For 10 crystals of space group I4_1/amd, the minimum direct gaps were computed at the HSE06 level with VASP 6.6.1. The results are collected in the table. Prior to these calculations, all structures were relaxed using PBEsol. No calculation is required for the mean atomic mass, which is determined by the formula.

```
crystal  minimum direct gap (eV)  mean atomic mass (u)
SiO2                         8.9                 20.03
ZrSiO4                       6.8                 30.55
ScAsO4                       5.6                 30.65
GeO2                         4.9                 34.88
LaPO4                        7.5                 38.98
HfSiO4                       7.7                 45.10
MgWO4                        5.8                 45.36
BiVO4                        3.7                 53.99
HfZnN2                       2.8                 67.97
HfTiSe4                      1.6                 90.37
```

The largest minimum direct gap in the table is found for SiO2 (8.9 eV), the smallest for HfTiSe4 (1.6 eV). Crystals with a higher mean atomic mass tend to have a smaller minimum direct gap. This tendency is not followed by HfSiO4 and ScAsO4. Although HfSiO4 has the higher mean atomic mass (45.10 u against 30.65 u), its minimum direct gap is larger (7.7 eV against 5.6 eV).